Below are the mean nearest-neighbour distance and density of states near the Fermi level of 7 crystals of three elements, obtained from PBE calculations in VASP 6.6.1.

| crystal | mean nearest-neighbour distance (Å) | DOS within 0.2 eV of the Fermi level (states/eV per atom) |
|---|---|---|
| Hf4TiC5 (R-3m) | 2.29 | 0.1 |
| AgAu4Pd (P-6m2) | 2.73 | 0.3 |
| Ti3NbN4 (P4/mmm) | 2.12 | 0.4 |
| Ta3Te5Se (Cm) | 2.72 | 0.5 |
| TiAlRu2 (P4/mmm) | 2.63 | 0.6 |
| YAlNi4 (P-6m2) | 2.50 | 0.7 |
| Mn2FeIr (Heusler) | 2.54 | 0.9 |

AgAu4Pd has the largest mean nearest-neighbour distance in the table, at 2.73 Å, and Ti3NbN4 the smallest, at 2.12 Å. Ranked by density of states near the Fermi level, the crystals show no orderly sequence in mean nearest-neighbour distance.